I calculated the volume per atom, formation energy and density of 8 crystals that contain tellurium with PBE+D3(BJ), using the unnamed plane-wave code, and put the results in the table below. The mean atomic mass in the table is taken from the formula and is not a calculation result.

| crystal | structure | volume per atom (Å³) | mean atomic mass (u) | formation energy (eV/atom) | density (g/cm³) |
|---|---|---|---|---|---|
| Sb4Te2Se3S | Pm | 27.541 | 101.12 | -0.200 | 6.10 |
| BiSb5Te9 | Cm | 31.857 | 131.08 | -0.143 | 6.83 |
| Sb4Te3Se3 | Pm | 29.487 | 110.68 | -0.159 | 6.23 |
| LaTbTe6 | Amm2 | 30.140 | 132.93 | -1.040 | 7.32 |
| Zr3TeSe4S | P3m1 | 24.538 | 83.25 | -1.321 | 5.63 |
| LaTe2 | P6_3/mmc | 36.177 | 131.37 | -1.035 | 6.03 |
| Mo2Te2SeS | P3m1 | 21.048 | 93.02 | -0.522 | 7.34 |
| LaTe2 | Pa-3 | 37.918 | 131.37 | -1.005 | 5.75 |

Of all the entries, LaTe2 (Pa-3) comes out with the largest volume per atom (37.918 Å³), while the smallest volume per atom belongs to Mo2Te2SeS (21.048 Å³). I see a tendency for a higher mean atomic mass to come with a larger volume per atom, with a few entries that don't follow it. It doesn't hold for every pair. For LaTbTe6 I get a mean atomic mass of 132.93 u and a volume per atom of 30.140 Å³, for LaTe2 (P6_3/mmc) a mean atomic mass of 131.37 u and a volume per atom of 36.177 Å³, so LaTbTe6 has the higher mean atomic mass but its volume per atom is smaller.